The table below lists the calculated volume per atom, formation energy and shear modulus of 15 crystals of space group Pm, obtained with SevenNet-l3i5+D3(BJ) in SevenNet.

```
crystal         volume per atom (Å³)  formation energy (eV/atom)  shear modulus (GPa)
Ag2C2SN2O                       16.9                        0.01                    6
Bi4Te2SeS3                      28.7                       −0.33                   13
Bi4Te2Se3S                      29.8                       −0.33                   13
Ba2SrPbI2Cl2F4                  25.2                       −2.89                   14
Bi4Se5S                         27.8                       −0.41                   15
InBi2SbTe4S2                    29.0                       −0.33                   16
WMo3Te2Se4S2                    20.4                       −0.61                   17
WMo3Te2S6                       19.0                       −0.77                   20
La3YO6                          15.6                       −3.53                   26
Lu3YO6                          12.7                       −3.68                   47
ScGaInN3                        13.8                       −0.73                   51
SiGeSnN4                        13.2                       −0.36                   52
Si3Ge2SnN8                      11.9                       −0.55                   73
Si4GeSnN8                       11.7                       −0.76                   75
Gd3YSc4O12                      12.5                       −3.62                   76
```

Looking down the table, the crystals with a higher shear modulus mostly show a smaller volume per atom. Still, there are departures from the trend, such as InBi2SbTe4S2 and Ag2C2SN2O. Here InBi2SbTe4S2 has the higher shear modulus, at 16 GPa against 6 GPa, while its volume per atom is larger, at 29.0 Å³ against 16.9 Å³. Taken as a group, the 3 crystals that contain germanium show a mean shear modulus of 67 GPa. For the remaining crystals the mean is 26 GPa.